This table collects work function and mean nearest-neighbour distance for 16 films with (100) faces that contain copper, all obtained from PBEsol calculations in the unnamed code.

| crystal | crystal structure | film | work function (eV) | mean nearest-neighbour distance (Å) |
|---|---|---|---|---|
| AlCu(100) | – | 11 Å, Al at the surface | 4.67 | 2.543 |
| Cu2AgSn(100) | Pmn2_1 | 4.4 Å | 4.64 | 2.613 |
| Ba2CuO3(100) | Immm | 9.4 Å | 2.65 | 2.122 |
| Zn5Ga5Cu3Au2Ir5(100) | – | 10 Å, Au at the surface | 4.75 | 2.568 |
| AlCuAg(100) | Imm2 | 6.0 Å | 4.01 | 2.529 |
| ZrHfCu(100) | I4mm | 7.9 Å | 3.73 | 2.741 |
| ThCu2Si2(100) | I4/mmm | 6.1 Å | 4.29 | 2.489 |
| AlCoCu3(100) | – | 7 Å, Al at the surface | 4.45 | 2.463 |
| YCu2(100) | Imma | 4.2 Å | 3.72 | 2.547 |
| Nd2CuO4(100) | I4/mmm | 3.9 Å | 4.07 | 2.075 |
| CoCu2(100) | C2/m | 18.4 Å | 5.07 | 2.448 |
| CoCu4(100) | C2/m | 14.6 Å | 4.79 | 2.462 |
| TlCu2Se2(100) | I4/mmm | 3.8 Å | 4.91 | 2.454 |
| Ni2Cu5(100) | C2/m | 8.2 Å | 4.72 | 2.436 |
| Cu2AuSn3(100) | C2/m | 10.9 Å | 4.39 | 2.622 |
| TaCu4Ag2Sn(100) | – | 9 Å, Ta at the surface | 4.76 | 2.617 |

No clear relation between the mean nearest-neighbour distance and the work function is apparent in these data.